Table of net spin moment per atom and ionisation energy for films that contain oxygen

We calculated the net spin moment per atom and ionisation energy of 9 films that contain oxygen with r2SCAN, using the unnamed code, and list them in the following table. Crystal structures were taken from earlier PBE relaxations.

| crystal | crystal structure | film | net moment per atom (μB) | ionisation energy (eV) |
|---|---|---|---|---|
| Ni2O3(0001) | R-3c | 4.4 Å | 0.40 | 5.65 |
| VO2(100) | C2/m | 5.7 Å | 0.33 | 5.59 |
| TiTaO4(110) | I4_1md | 4.8 Å | 0.17 | 4.19 |
| Mg3Zn4Co2O9(010) | – | 15 Å, Co at the surface | 0.33 | 5.31 |
| MgCoO2(100) | Pmn2_1 | 6.6 Å | 0.75 | 4.10 |
| Cu2P2O7(110) | C2/m | 15.6 Å | 0.18 | 6.73 |
| NaFeO2(11-20) | R-3m | 9.2 Å | 1.08 | 3.61 |
| Li2VO3(010) | Cc | 8.5 Å | 0.17 | 4.88 |
| TiVO4(100) | I-4m2 | 3.8 Å | 0.17 | 5.03 |

Knowing the ionisation energy of a crystal here says little about its net spin moment per atom.